# Calculated maximum zone-centre phonon frequency without LO shift, formation energy, mean nearest-neighbour distance and density of crystals that contain tin

All entries in the table below, the maximum zone-centre phonon frequency without LO shift, formation energy, mean nearest-neighbour distance and density of 6 crystals that contain tin, are results of calculations with PET-OMat-S performed in UPET.

```
crystal     structure  max. phonon at Γ, no LO shift (cm⁻¹)  formation energy (eV/atom)  mean nearest-neighbour distance (Å)  density (g/cm³)
HfSnS4         P2_1/m                                326.28                     -0.8173                               2.5557             5.47
Ga3Sn              Cm                                212.39                      0.0448                               2.5982             5.89
GeSn3Pb4           P2                                179.27                      0.1864                               2.8359             6.82
SiSnPb8            Cm                                253.84                      0.3067                               2.8947             7.49
NiCu4AgSn2        R3m                                192.65                      0.0394                               2.6089             9.08
LuW6Sn6        P6/mmm                                223.74                      0.2109                               2.8801            12.78
```

The formation energy is highest for SiSnPb8 (0.3067 eV/atom) and lowest for HfSnS4 (-0.8173 eV/atom). As a rule, crystals with a larger mean nearest-neighbour distance also tend to have a higher formation energy, though the tendency is not strict. One exception is NiCu4AgSn2: its mean nearest-neighbour distance of 2.6089 Å is larger than that of Ga3Sn (2.5982 Å), but its formation energy, 0.0394 eV/atom, is lower than the 0.0448 eV/atom of Ga3Sn.